**Table of band gaps for crystals of space group P-43m**

The calculations used r2SCAN+rVV10 as implemented in VASP 6.6.1. They were carried out for 11 crystals of space group P-43m. The table gives the resulting band gaps. Structures were not relaxed in this step. They had been relaxed beforehand with r2SCAN. The mean atomic mass was taken from the formula. The calculations do not affect it.

| crystal | mean atomic mass (u) | band gap (eV) |
|---|---|---|
| Sn7C | 105 | 0.000 |
| Ga4BiAs3 | 89 | 0.000 |
| Hf3TiO8 | 59 | 3.884 |
| Ga4As3P | 67 | 1.248 |
| Si3Ge5 | 56 | 0.591 |
| TaCu3Se4 | 86 | 1.766 |
| NaSrIn3P4 | 64 | 0.613 |
| Zn3Sb2P4 | 63 | 0.000 |
| Mg3Sb2P4 | 49 | 0.000 |
| Mg3Ni3P4 | 37 | 0.000 |
| Mg3Zn3P4 | 39 | 1.157 |

A crystal's band gap gives no clear hint of its mean atomic mass in this set.